We ran MACE-MPA-0 calculations in MACE 0.3.16 for 10 point defects in crystals that contain mercury. The table shows the resulting change in volume per atom and distance to the site's neighbours.

| crystal | crystal structure | defect | change in volume (%) | mean distance to neighbours (Å) |
|---|---|---|---|---|
| HgPd | P4/mmm | 25% Au | 2.6 | 2.976 |
| HgTe | zinc blende | 6.25% Sb | 2.4 | 3.041 |
| Cr2HgS4 | spinel | Sb-doped, cell of 28 atoms | 2.3 | 2.602 |
| HgS | P3_221 | Bi-doped, cell of 24 atoms | 1.7 | 2.746 |
| Ac4LiHgGe2 | R-3m | 25% Ba | 1.4 | 3.425 |
| Ag2HgSiSe2S2 | C2 | As-doped, cell of 32 atoms | -0.3 | 2.347 |
| CdHgTeS | P-4m2 | 12.5% Ga | -0.8 | 2.547 |
| Cd3Hg3Te2SeS3 | P31m | Al-doped, cell of 36 atoms | -0.8 | 2.516 |
| Ca3Hg3As2P | P3 | Ge-doped, cell of 27 atoms | -0.9 | 3.072 |
| CdHg3Te4 | P-43m | 6.25% As | -1.8 | 2.631 |

The change in volume per atom is largest for HgPd with 25% Au (2.6 %) and smallest for CdHg3Te4 with 6.25% As (-1.8 %). We find no clear link between distance to the site's neighbours and change in volume per atom in this data. Take the 3 crystals that contain cadmium. On average, their change in volume per atom is -1.1 %. The other crystals average 1.3 %. For Sb-doped Cr2HgS4 and CdHg3Te4 with 6.25% As, the distance to the site's neighbours is close: 2.602 Å versus 2.631 Å. The change in volume per atom is not close: 2.3 % versus -1.8 %.